Calculated mean nearest-neighbour distance and minimum direct gap of films with (010) faces

Calculations with PBEsol, run in VASP, provide the mean nearest-neighbour distance and minimum direct gap of the 20 films with (010) faces listed below.

| crystal | crystal structure | film | mean nearest-neighbour distance (Å) | minimum direct gap (eV) |
|---|---|---|---|---|
| NaLiSb2Se4(010) | Cm | 14.3 Å | 2.6265 | 0.3 |
| In4SbAsP2(010) | Cm | 6.4 Å | 2.5838 | 0.7 |
| GaIn2As2P(010) | Imm2 | 8.3 Å | 2.5034 | 0.8 |
| Sc3Al2N5(010) | Immm | 6.6 Å | 2.1014 | 0.8 |
| Sc2AlIn2N5(010) | Imm2 | 4.5 Å | 2.1600 | 1.0 |
| Ga3SbAsP(010) | Cm | 8.1 Å | 2.4051 | 1.0 |
| ZnCdO2(010) | Pmc2_1 | 6.0 Å | 1.9638 | 1.1 |
| MgGeAs2(010) | Pna2_1 | 4.2 Å | 2.3976 | 1.3 |
| Mg2ZnHg2Te5(010) | Cm | 9.0 Å | 2.6958 | 1.4 |
| Al3AsP2(010) | Imm2 | 17.6 Å | 2.3677 | 1.5 |
| Mg2Be4P3N(010) | Cm | 7.0 Å | 1.9874 | 1.5 |
| Al2GaInS6(010) | Cm | 5.5 Å | 2.2515 | 1.9 |
| NaNO2(010) | Imm2 | 5.4 Å | 1.5240 | 2.5 |
| Al2SiGeO7(010) | Cm | 7.8 Å | 1.7224 | 2.9 |
| LaCN2Cl(010) | P2_1/m | 6.0 Å | 1.7725 | 3.0 |
| SiGeO4(010) | Pc | 7.1 Å | 1.6279 | 3.0 |
| Sr2CN2Cl2(010) | C2/m | 6.3 Å | 2.0674 | 3.1 |
| TaInO4(010) | P2/c | 11.6 Å | 1.9539 | 3.2 |
| Li4TaAlO6(010) | Amm2 | 15.5 Å | 1.8628 | 3.5 |
| Na2SO4(010) | Fddd | 4.9 Å | 1.7297 | 4.6 |

As a rule, those crystals whose mean nearest-neighbour distance is larger have a minimum direct gap that is smaller. An exception is Mg2ZnHg2Te5(010) compared with Sc3Al2N5(010). Its mean nearest-neighbour distance is larger: 2.6958 Å versus 2.1014 Å. Its minimum direct gap is larger: 1.4 eV versus 0.8 eV. Among the crystals in the table, Na2SO4(010) has the largest minimum direct gap, at 4.6 eV, while NaLiSb2Se4(010) has the smallest, at 0.3 eV. A mean minimum direct gap of 3.0 eV is found for the 7 entries that contain oxygen, against 1.4 eV for the rest of the table. Sc3Al2N5(010) and Sr2CN2Cl2(010) have nearly the same mean nearest-neighbour distance, 2.1014 Å and 2.0674 Å, yet their minimum direct gaps differ clearly, at 0.8 eV and 3.1 eV.